## Indium vacancies: outward shift of the neighbours and maximum gap near the Fermi level

The table lists the outward shift of the neighbours and maximum gap near the Fermi level of 12 indium vacancies. All values were calculated with r2SCAN in the unnamed code.

```
crystal     crystal structure                                               defect  mean outward shift of neighbours (Å)  max. gap near the Fermi level (eV)
Al2InSb3                   Cm           In vacancy (site 2 of 2), cell of 23 atoms                                 -0.22                                0.93
Al3InO6                    R3                         In vacancy, cell of 39 atoms                                  0.08                                3.73
Sc2AlInO6                  R3                         In vacancy, cell of 39 atoms                                  0.15                                3.68
TaInO4                   P2/c                         In vacancy, cell of 23 atoms                                  0.15                                3.01
In7As6P                    R3           In vacancy (site 1 of 3), cell of 27 atoms                                 -0.25                                0.39
InAlN2                    R3m                         In vacancy, cell of 27 atoms                                  0.04                                0.82
Ga3In2Sb5                  C2                         In vacancy, cell of 29 atoms                                 -0.32                                0.35
In3AsP2                  P3m1           In vacancy (next to 4 P), cell of 23 atoms                                 -0.14                                0.71
AlIn5As6                   Cm           In vacancy (site 2 of 5), cell of 35 atoms                                 -0.29                                0.49
In3As2P                  Imm2  In vacancy (next to 3 As and 1 P), cell of 29 atoms                                 -0.26                                0.49
Hf2InPt2Sb              I-42d                         In vacancy, cell of 23 atoms                                 -0.01                                0.62
Ga2InP3                 I-4m2                         In vacancy, cell of 29 atoms                                 -0.28                                1.25
```

In most cases, where the outward shift of the neighbours is larger, the maximum gap near the Fermi level is larger. Compare the In vacancy in Hf2InPt2Sb and the In vacancy in Ga2InP3. The In vacancy in Hf2InPt2Sb has the larger outward shift of the neighbours, -0.01 Å against -0.28 Å. Its maximum gap near the Fermi level, 0.62 eV, is still smaller than the 1.25 eV of the In vacancy in Ga2InP3. Group 1: the 3 crystals that contain oxygen, mean outward shift of the neighbours 0.13 Å. Group 2: all others, mean outward shift of the neighbours -0.19 Å.